Using PBEsol as implemented in VASP, we computed the surface energy, band gap, ionisation energy and electron affinity of 15 films with (100) faces, and the table shows them side by side.

| crystal | crystal structure | film | surface energy (J/m²) | band gap (eV) | ionisation energy (eV) | electron affinity (eV) |
|---|---|---|---|---|---|---|
| MgSiO3(100) | C2/m | 20.7 Å | 1.131 | 3.28 | 6.55 | 3.27 |
| MgZnO2(100) | Pmn2_1 | 4.9 Å | 1.278 | 2.23 | 5.69 | 3.45 |
| NbNO(100) | I4_1md | 5.9 Å | 0.878 | 1.22 | 6.27 | 5.05 |
| AlInBAs3(100) | Imm2 | 3.8 Å | 0.549 | 0.56 | 4.49 | 3.93 |
| GaIn2Sb3(100) | I-4m2 | 4.5 Å | 0.410 | 0.72 | 4.77 | 4.05 |
| Zn5Se2S3(100) | C2 | 13.0 Å | 0.891 | 1.39 | 5.73 | 4.34 |
| BaIF(100) | P4/nmm | 6.9 Å | 0.391 | 3.26 | 4.82 | 1.57 |
| LaClO(100) | P4/nmm | 10.2 Å | 0.748 | 4.01 | 5.55 | 1.54 |
| AlGa2P3(100) | I-4m2 | 5.8 Å | 0.974 | 0.34 | 5.50 | 5.16 |
| Ta2O5(100) | Pmmn | 7.7 Å | 0.703 | 2.56 | 6.47 | 3.91 |
| Al5AsP4(100) | I-4 | 13.1 Å | 1.530 | 0.36 | 5.11 | 4.75 |
| Mg2SeS(100) | Pmmn | 3.8 Å | 0.663 | 1.90 | 5.38 | 3.47 |
| CaLaAlO4(100) | I4mm | 7.4 Å | 1.279 | 3.16 | 4.62 | 1.45 |
| HfMoO5(100) | Pmn2_1 | 3.8 Å | 0.420 | 2.46 | 6.81 | 4.34 |
| Cd3Hg2Se5(100) | I-4m2 | 6.5 Å | 0.304 | 1.01 | 5.42 | 4.41 |

In most rows, band gap and electron affinity pull in opposite directions: a larger band gap usually comes with a smaller electron affinity. NbNO(100) and AlInBAs3(100) do not fit the pattern. The band gap of NbNO(100), 1.22 eV, is larger than that of AlInBAs3(100), 0.56 eV, but its electron affinity is larger: 5.05 eV versus 3.93 eV. Compare MgSiO3(100) and BaIF(100): nearly equal in band gap (3.28 eV and 3.26 eV), they differ clearly in electron affinity (3.27 eV and 1.57 eV). Averaged over the 7 crystals that contain oxygen, the band gap comes to 2.70 eV. For the others it is 1.19 eV. At the top stands LaClO(100), whose band gap of 4.01 eV is the largest in the table. At the other end lies AlGa2P3(100), at 0.34 eV.